The table holds 6 films that contain nickel. It lists their surface energy and mean nearest-neighbour distance. UPET was used to compute these with PET-OMat-S.

| crystal | crystal structure | film | surface energy (J/m²) | mean nearest-neighbour distance (Å) |
|---|---|---|---|---|
| Ni3Si(311) | Cu3Au type | 5.2 Å | 2.26 | 2.3270 |
| MnNi3(111) | Cu3Au type | 6.1 Å | 2.06 | 2.4889 |
| CoNiMoSi3(11-20) | R3m | 7.5 Å | 1.79 | 2.3132 |
| Hf2NiRu(110) | P4/mmm | 6.7 Å | 1.72 | 2.6934 |
| FeNiSi2(100) | P2_1 | 8.9 Å | 1.58 | 2.3104 |
| GaNi2As(010) | Pmn2_1 | 10.9 Å | 1.57 | 2.3722 |

Ni3Si(311) has the highest surface energy in the table, at 2.26 J/m². GaNi2As(010) has the lowest, at 1.57 J/m². There is no clear trend of the mean nearest-neighbour distance with the surface energy in this table.